Using VASP 6.6.1 with rev-vdW-DF2, the band gap, mean nearest-neighbour distance and effective electron mass were calculated for 6 elemental crystals, and the results are collected in the table below.

```
crystal  structure  band gap (eV)  mean nearest-neighbour distance (Å)  electron mass (mₑ)
O             R-3m           1.15                                1.235               3.047
N             Pa-3           7.10                                1.111               1.788
S           P3_121           1.77                                2.093               1.337
H             Cmmm           8.16                                0.750               0.840
S           P3_221           1.81                                2.082               0.583
Se          P3_121           0.45                                2.459               0.102
```

On the whole, the mean nearest-neighbour distance tends to be smaller where the band gap is larger. S (P3_121) and O go against this tendency. S (P3_121) has the larger band gap of the two (1.77 eV against 1.15 eV), but its mean nearest-neighbour distance (2.093 Å) is larger than that of O (1.235 Å). H has the largest band gap in the table (8.16 eV), while the smallest band gap belongs to Se (0.45 eV).